**Calculated lattice parameter a and lattice parameter b of crystals of space group Immm that contain nitrogen**

In a series of SevenNet calculations with SevenNet-0, the lattice parameter a and lattice parameter b were determined for 10 crystals of space group Immm that contain nitrogen, and the table summarizes the outcome. The mean atomic mass is included for comparison. It follows from the formula and is not an outcome of the calculations.

```
crystal     a (Å)  mean atomic mass (u)  b (Å)
Ti4VN5       3.00                  31.2   4.22
Ti4TaN5      3.03                  44.2   4.29
Ti4NbN5      3.03                  35.4   4.30
Hf2TiNb2N5   3.16                  66.1   4.43
Sc4GaN5      3.16                  32.0   4.47
Zr2VN3       3.18                  45.9   4.53
Zr4MoN5      3.25                  53.1   4.55
YAl2N3       3.04                  30.8   4.61
YGa2N3       3.15                  45.1   4.62
Y3In2N5      3.45                  56.6   4.81
```

The lattice parameter b of Y3In2N5, 4.81 Å, is the largest in the set, whereas that of Ti4VN5, 4.22 Å, is the smallest. On the whole, the lattice parameter a is larger where the lattice parameter b is larger, even if not every pair of crystals follows this pattern.

Not all crystals follow the trend, as YGa2N3 and Zr2VN3 show. The lattice parameter b is larger for YGa2N3 (4.62 Å versus 4.53 Å), but the lattice parameter a of YGa2N3, 3.15 Å, is smaller than that of Zr2VN3, 3.18 Å. In Ti4VN5 4.22 Å, Ti4NbN5 4.30 Å, Ti4TaN5 4.29 Å, where only one element changes from one member of its group to the next, the lattice parameter b does not vary monotonically. For the 4 crystals that contain titanium, the mean lattice parameter b is 4.31 Å, and for all other crystals in the table it is 4.60 Å.